# Density and Poisson's ratio of crystals of space group Pmm2 from calculation

Using MACE with MACE-MPA-0, the density and Poisson's ratio were calculated for 12 crystals of space group Pmm2, and the table below presents them side by side. Calculations like these leave open whether every crystal listed here can be made. Some of them exist only on paper.

| crystal | density (g/cm³) | Poisson's ratio |
|---|---|---|
| FeCo2Ni4Au | 10.445 | 0.30 |
| Zr2Pt2SiGe3 | 9.770 | 0.32 |
| In3Au3Sb2 | 9.321 | 0.43 |
| Cu3Ag3Sn2 | 9.146 | 0.37 |
| Ti7CoCu8 | 6.659 | 0.34 |
| NaLaSn2O6 | 6.039 | 0.29 |
| TaZn2SbAs4 | 5.957 | 0.40 |
| BaSrZr2O6 | 5.521 | 0.28 |
| Ti2Al3Ni | 4.359 | 0.28 |
| Ca2TiSnO6 | 4.351 | 0.34 |
| Ti2SiC | 4.214 | 0.42 |
| Ti3NbO8 | 2.788 | 0.38 |

Of all the crystals in the table, FeCo2Ni4Au has the highest density, at 10.445 g/cm³, whereas Ti3NbO8 has the lowest density, at 2.788 g/cm³. The Poisson's ratio does not appear to follow the density in any clear way for these crystals. Although Ti2Al3Ni and Ca2TiSnO6 hardly differ in density (4.359 g/cm³ and 4.351 g/cm³), they are clearly apart in Poisson's ratio, the values being 0.28 for Ti2Al3Ni and 0.34 for Ca2TiSnO6. Among the crystals in the table, 5 contain titanium. Their mean density is 4.474 g/cm³, whereas the mean for the others is 8.028 g/cm³.